This entry collects maximum zone-centre phonon frequency without LO shift and mean nearest-neighbour distance for 16 crystals that contain tin. The values come from PET-OMat-S calculations carried out in UPET.

| crystal | structure | max. phonon at Γ, no LO shift (cm⁻¹) | mean nearest-neighbour distance (Å) |
|---|---|---|---|
| Si6Ge5Sn | P3m1 | 460 | 2.44 |
| ZnPt6Sn | P4/mmm | 179 | 2.79 |
| Rb2CdSnBr6 | P4/mmm | 143 | 3.03 |
| Cu3Ag3Sn2 | Amm2 | 178 | 2.75 |
| In3Cu4Sn | Pmm2 | 187 | 2.63 |
| CaLiSn | P-6m2 | 334 | 3.00 |
| CuAg3Pd2Sn2 | Pm | 171 | 2.81 |
| Si2SnC5 | Cm | 979 | 1.74 |
| SiGe3Sn2N8 | Pm | 900 | 1.85 |
| Zn2SnAsP | P4mm | 217 | 2.59 |
| In4Au3Sn | P4mm | 122 | 3.07 |
| NiCu5Sn2 | Pmm2 | 222 | 2.61 |
| K2SnI6 | P4/mnc | 149 | 3.10 |
| CuAu2Pt3Sn6 | P-3m1 | 222 | 2.73 |
| Re6GeSnC2 | P4/mmm | 797 | 2.23 |
| SnC | wurtzite | 615 | 2.20 |

In terms of maximum zone-centre phonon frequency without LO shift, Si2SnC5 comes top with 979 cm⁻¹ and In4Au3Sn bottom with 122 cm⁻¹. Crystals with a higher maximum zone-centre phonon frequency without LO shift generally have a smaller mean nearest-neighbour distance, though not without exception. Compare CaLiSn and In3Cu4Sn: the maximum zone-centre phonon frequency without LO shift is higher for CaLiSn (334 cm⁻¹ as opposed to 187 cm⁻¹), yet the mean nearest-neighbour distance of CaLiSn is larger, at 3.00 Å against 2.63 Å.